Summary of densities of states near the Fermi level across crystals of two elements

I've put the densities of states near the Fermi level of 14 crystals of two elements into the table below. The figures come from PBE calculations run in CP2K 2026.2. The structures had already been relaxed with PBEsol before any of these calculations. Unlike the other values, the mean atomic mass does not depend on the calculations, only on the formula.

| crystal | DOS within 0.2 eV of the Fermi level (states/eV per atom) | mean atomic mass (u) |
|---|---|---|
| SiGe (Iba2) | 0.132 | 50.4 |
| ZrGe2 (Fddd) | 0.331 | 78.8 |
| PtSn4 (Ccce) | 0.333 | 134.0 |
| Ga3Ag2 (P-3m1) | 0.362 | 85.0 |
| V2O3 (R-3m) | 0.421 | 30.0 |
| NiCu5 (P4/mmm) | 0.461 | 62.7 |
| Ta2Mo3 (R-3m) | 0.479 | 129.9 |
| W2N (P-31m) | 0.532 | 127.2 |
| VO2 (I4_1/amd) | 0.605 | 27.6 |
| Ti2Cd (I4/mmm) | 0.659 | 69.4 |
| ScFe2 (cubic Laves) | 0.723 | 52.2 |
| WSi2 (fluorite) | 0.778 | 80.0 |
| Mn3Ga (Fm-3m) | 0.802 | 58.6 |
| TiNb (I4_1/amd) | 1.661 | 70.4 |

As far as this table goes, knowing the density of states near the Fermi level of a crystal tells you little about its mean atomic mass. ZrGe2 and PtSn4 have almost the same density of states near the Fermi level (0.331 states/eV per atom and 0.333 states/eV per atom), but their mean atomic mass differs clearly (78.8 u against 134.0 u). The density of states near the Fermi level ranges from 0.132 states/eV per atom for SiGe up to 1.661 states/eV per atom for TiNb.